Calculated with AM05 in SIESTA: volume per atom, density and minimum direct gap of 10 crystals that contain germanium. The formula alone gives the mean atomic mass. It is not an output of the calculations.

| crystal | volume per atom (Å³) | mean atomic mass (u) | density (g/cm³) | minimum direct gap (eV) |
|---|---|---|---|---|
| GeO2 (Fd-3m) | 21.498 | 34.9 | 2.69 | 2.123 |
| Si6GeSn (R3m) | 22.242 | 45.0 | 3.36 | 0.230 |
| CsGeCl3 (cubic perovskite) | 29.506 | 62.4 | 3.51 | 0.816 |
| Ge2SnO6 (C222) | 18.332 | 40.0 | 3.62 | 2.306 |
| TiGeO4 (P-42_1m) | 10.070 | 30.7 | 5.07 | 1.319 |
| SiGeO4 (P-42_1m) | 8.750 | 27.5 | 5.21 | 2.461 |
| ZrGeO4 (Cmmm) | 11.319 | 38.0 | 5.57 | 1.116 |
| HfSi2GeO8 (Cm) | 10.575 | 36.3 | 5.70 | 3.560 |
| GeSnO3 (Amm2) | 13.783 | 47.9 | 5.77 | 2.016 |
| CdGeO3 (R-3) | 11.607 | 46.6 | 6.67 | 1.577 |

Sorting by mean atomic mass brings out a trend. A higher mean atomic mass generally means a larger volume per atom. CdGeO3 and GeO2 go against this. CdGeO3 has the higher mean atomic mass (46.6 u against 34.9 u), yet its volume per atom is smaller: 11.607 Å³ against 21.498 Å³.